### Table of Young's modulus and effective electron mass for crystals of space group C2/m

This table covers 10 crystals of space group C2/m. For each one it gives the Young's modulus and effective electron mass. We calculated these with PBEsol, using the unnamed plane-wave code.

| crystal | Young's modulus (GPa) | electron mass (mₑ) |
|---|---|---|
| BaSrCd4P4 | 88.96 | 0.09 |
| In2ICl | 22.23 | 0.19 |
| Lu3InN4 | 298.04 | 0.31 |
| Na2Ag3Cl5 | 30.70 | 0.31 |
| Si3Ge2SnN8 | 450.97 | 0.34 |
| AlGa2Ag3O6 | 146.04 | 0.38 |
| MgAs2O6 | 87.94 | 0.42 |
| YIn2Cu3O6 | 93.01 | 0.62 |
| Ru3OsP8 | 367.53 | 0.71 |
| Li3Ag5O4 | 32.28 | 0.90 |

Si3Ge2SnN8 has the highest Young's modulus in the table, at 450.97 GPa. In2ICl has the lowest Young's modulus, at 22.23 GPa. There is no clear trend between Young's modulus and effective electron mass in this set of crystals. We split the table into two groups. The 3 crystals that contain silver have a mean Young's modulus of 69.67 GPa. The others average 201.24 GPa.